Table of volume per atom, formation energy and density for crystals that contain germanium

The table below lists the volume per atom, formation energy and density of 8 crystals that contain germanium, calculated with PBE in GPAW. You do not need a calculation for the mean atomic mass: it is determined by the formula alone. Measured volumes are usually slightly smaller than those from PBE, and measured densities are correspondingly slightly higher.

```
crystal     structure  volume per atom (Å³)  formation energy (eV/atom)  density (g/cm³)  mean atomic mass (u)
Ti2Si3Ge           C2                  14.7                     −0.5019            4.758                  42.1
CsLaAl2Ge2       Pmm2                  28.0                     −0.1887            4.654                  78.5
TiNiMo2Ge8         Pm                  16.2                     −0.1531            7.498                  73.3
GeBiSbTe4          P2                  33.9                     −0.0578            6.391                 130.5
Si4GeC           Imm2                  17.4                      0.2979            3.130                  32.8
Si3Ge3SnC         R3m                  20.2                      0.3009            4.447                  54.1
NbSi3Ge3C         R3m                  18.7                      0.3335            4.513                  50.9
GeC          wurtzite                  12.3                      0.3814            5.722                  42.3
```

As a tendency, a crystal with a larger volume per atom also has a higher mean atomic mass. Si4GeC and GeC go against this tendency. The volume per atom is 17.4 Å³ for Si4GeC and 12.3 Å³ for GeC, so it is larger for Si4GeC, but the mean atomic mass of Si4GeC is lower: 32.8 u compared with 42.3 u.